Table of Poisson's ratios: crystals of space group I4/mmm

The table below lists the Poisson's ratios of 11 crystals of space group I4/mmm, as calculated with LDA in SIESTA. The mean atomic mass is not a result of the calculations. It follows directly from the chemical formula.

| crystal | mean atomic mass (u) | Poisson's ratio |
|---|---|---|
| TiH2 | 17 | 0.43 |
| HfH2 | 60 | 0.40 |
| Sn | 119 | 0.40 |
| ZrH2 | 31 | 0.39 |
| W2S5O | 68 | 0.34 |
| CoSi2 | 38 | 0.31 |
| SnPb2TeSe2 | 136 | 0.27 |
| Li3ICl2 | 36 | 0.23 |
| Li3BrCl2 | 29 | 0.21 |
| TaAl3 | 65 | 0.18 |
| VAl3 | 33 | 0.17 |

There is no obvious connection here between Poisson's ratio and mean atomic mass. Averaged over the 3 crystals that contain hydrogen, the Poisson's ratio is 0.41. Over the remaining crystals it is 0.26.